**Calculated static permittivity, shear modulus, electronic permittivity and bulk modulus for crystals of four elements**

The following table covers 11 crystals of four elements and gives their static permittivity, shear modulus, electronic permittivity and bulk modulus as calculated with PBE+D3(BJ) in the unnamed plane-wave code.

| crystal | structure | static relative permittivity | shear modulus (GPa) | electronic relative permittivity | bulk modulus (GPa) |
|---|---|---|---|---|---|
| Mg2ZnCdCl8 | P-1 | 6.92 | 11 | 3.195 | 22 |
| Al2PBrCl2 | P2/m | 5.72 | 7 | 3.857 | 14 |
| Mg2ZnSi3N6 | Cm | 9.65 | 87 | 5.102 | 165 |
| Li3Al2GaS6 | C2 | 8.07 | 21 | 5.134 | 29 |
| Li3AlGa2S6 | C2 | 8.70 | 21 | 5.495 | 28 |
| BiSbS2I2 | Pmn2_1 | 44.34 | 13 | 10.646 | 22 |
| ZrHf3P4I4 | P3m1 | 18.63 | 24 | 11.595 | 33 |
| Zr3HfP4I4 | P3m1 | 19.35 | 24 | 12.230 | 33 |
| WMoSeS3 | P3m1 | 12.81 | 46 | 12.625 | 62 |
| WMoSe2S2 | P3m1 | 13.23 | 46 | 13.003 | 61 |
| WMoSe2S2 | Pm | 13.55 | 44 | 13.273 | 61 |

In general, where the static permittivity is higher, the electronic permittivity is higher too. BiSbS2I2 and WMoSe2S2 (P3m1) go the other way. BiSbS2I2 has the higher static permittivity, 44.34 against 13.23, and still its electronic permittivity is lower, 10.646 against 13.003.

Averaged over the 3 crystals that contain iodine, the static permittivity is 27.44. The other crystals average 9.83. At 44.34, the static permittivity of BiSbS2I2 is the highest in the set. Al2PBrCl2 has the lowest, 5.72.